### Computed volume per atom and lattice parameter c of crystals of space group C2/c that contain antimony

For 8 crystals of space group C2/c that contain antimony, the table reports volume per atom and lattice parameter c. All entries come from PBEsol calculations run in the unnamed plane-wave code.

```json
[
  {"crystal": "Sr3Si2Sb4", "volume per atom (Å³)": 31.574, "c (Å)": 7.8577},
  {"crystal": "SbSe2", "volume per atom (Å³)": 27.536, "c (Å)": 7.5386},
  {"crystal": "AuSb4", "volume per atom (Å³)": 26.490, "c (Å)": 6.9861},
  {"crystal": "KSbS2", "volume per atom (Å³)": 28.645, "c (Å)": 6.8590},
  {"crystal": "SbS2", "volume per atom (Å³)": 23.194, "c (Å)": 6.6393},
  {"crystal": "AuSn2Sb2", "volume per atom (Å³)": 25.102, "c (Å)": 6.6235},
  {"crystal": "In2AuSb2", "volume per atom (Å³)": 24.460, "c (Å)": 6.5112},
  {"crystal": "SbO2", "volume per atom (Å³)": 12.805, "c (Å)": 5.4070}
]
```

Across the table, lattice parameter c mostly increases along with volume per atom, so a larger volume per atom tends to mean a larger lattice parameter c. KSbS2 and SbSe2 run against this tendency: KSbS2 has the larger volume per atom of the two (28.645 Å³ against 27.536 Å³), yet its lattice parameter c is smaller (6.8590 Å against 7.5386 Å). Sr3Si2Sb4 has the largest lattice parameter c in the table, at 7.8577 Å, and SbO2 the smallest, at 5.4070 Å.